Table of maximum atomic spin moment, electron affinity and ionisation energy for sheets that contain bromine

We calculated the maximum atomic spin moment, electron affinity and ionisation energy of 11 sheets that contain bromine with PBEsol in GPAW. The results are collected in the table.

| crystal | max. spin moment of an atom (μB) | electron affinity (eV) | ionisation energy (eV) |
|---|---|---|---|
| Zn3CoBr8 | 2.37 | 5.70 | 6.000 |
| CrSBr | 2.72 | 5.25 | 5.691 |
| Na2ReBr6 | 2.17 | 5.16 | 6.210 |
| Na2ReI4Br2 | 2.14 | 5.15 | 6.014 |
| Na2ReI3Br3 | 2.15 | 5.13 | 6.039 |
| Na2ReIBr5 | 2.16 | 5.13 | 6.128 |
| CrGaBr6 | 2.70 | 4.81 | 6.419 |
| CrAlBr6 | 2.73 | 4.61 | 6.380 |
| CrIBr2 | 2.76 | 4.53 | 5.894 |
| MnBr2 | 4.30 | 4.47 | 5.764 |
| MgMnBr4 | 4.29 | 4.27 | 5.852 |

MnBr2 shows the largest maximum atomic spin moment in the table, 4.30 μB, while Na2ReI4Br2 shows the smallest, 2.14 μB. The electron affinity and the maximum atomic spin moment tend to run in opposite directions: a larger electron affinity usually comes with a smaller maximum atomic spin moment. CrSBr and Na2ReI3Br3 run against this tendency. The electron affinity is 5.25 eV for CrSBr and 5.13 eV for Na2ReI3Br3, but the maximum atomic spin moment of CrSBr, 2.72 μB, is larger than that of Na2ReI3Br3, 2.15 μB. The 4 crystals that contain rhenium have a mean maximum atomic spin moment of 2.16 μB. For the others, the mean is 3.12 μB.